The table below lists the product of resistivity and mean free path, Drude plasma energy and lattice parameter c of 10 crystals of the WC type, calculated with PBE in SIESTA.

| crystal | resistivity × mean free path (×10⁻¹⁶ Ω m²) | Drude plasma energy (eV) | c (Å) |
|---|---|---|---|
| CdAg | 8.94 | 8.749 | 4.84 |
| IrRu | 5.07 | 7.922 | 4.37 |
| LiAg | 9.75 | 7.407 | 4.38 |
| LiIr | 7.86 | 7.100 | 4.34 |
| LiPt | 9.74 | 6.840 | 4.24 |
| LiPd | 12.48 | 6.029 | 4.16 |
| MoP | 11.28 | 5.376 | 3.20 |
| NiCu | 6.95 | 5.313 | 4.17 |
| MoSb | 15.12 | 4.185 | 3.63 |
| MoC | 16.55 | 4.171 | 2.83 |

The lattice parameter c ranges from 2.83 Å for MoC to 4.84 Å for CdAg. Crystals with a higher Drude plasma energy tend to have a larger lattice parameter c as well, although the relation is not strict. The tendency does not hold for IrRu and LiAg: with 7.922 eV the Drude plasma energy of IrRu is higher than the 7.407 eV of LiAg, while the lattice parameter c of IrRu, 4.37 Å, is smaller than that of LiAg, 4.38 Å.